## Calculated formation energy, mean nearest-neighbour distance and density of crystals of four elements

This section collects formation energy, mean nearest-neighbour distance and density for 13 crystals of four elements. The values are results of PBEsol calculations carried out with VASP 6.6.1. Only the mean atomic mass is not a calculated quantity here. It is fixed by the formula.

```
crystal              mean atomic mass (u)  formation energy (eV/atom)  mean nearest-neighbour distance (Å)  density (g/cm³)
BaCaPI (Pmm2)                        83.8                     -1.1606                               2.9003             3.15
ZrSnSe2S2 (P-4)                      72.0                     -0.6499                               2.4658             4.09
Al2In3As3P2 (R3m)                    68.5                     -0.2880                               2.4881             4.57
CaBiCN (R3m)                         68.8                      0.0822                               1.7616             4.95
AlGa3Cd2Se8 (C2)                     78.1                     -0.6323                               2.4485             5.13
ZrTi5C2N2 (C2)                       38.3                     -1.1648                               2.0952             5.35
MgZnSn6O8 (P1)                       58.1                     -1.4487                               2.0909             5.65
La2CdSiO6 (P4/mmm)                   51.4                     -2.5110                               2.0476             6.83
Mn2BiSbO6 (R3)                       53.7                     -1.4936                               2.0175             7.39
Al3CoPtRh (Immm)                     73.0                     -0.8758                               2.5181             9.36
Nb2NiPtSi2 (P2_1/m)                  82.6                     -0.8411                               2.4109             9.74
Hf2TiNb2N5 (R3m)                     66.1                     -1.6747                               2.1814            10.34
FeCoPtMo (P4/nmm)                   101.5                     -0.1171                               2.5917            13.02
```

At the upper end of the mean nearest-neighbour distance column stands BaCaPI with 2.9003 Å. At the lower end stands CaBiCN with 1.7616 Å. When the crystals are compared pairwise, the one with the higher mean atomic mass mostly has the larger mean nearest-neighbour distance too.

Against this trend, CaBiCN has a higher mean atomic mass than ZrTi5C2N2 (68.8 u versus 38.3 u), and still the mean nearest-neighbour distance of CaBiCN is smaller: 1.7616 Å against 2.0952 Å. Although Al2In3As3P2 and CaBiCN are very close in mean atomic mass, at 68.5 u and 68.8 u, their values of the mean nearest-neighbour distance, 2.4881 Å and 1.7616 Å, are clearly apart.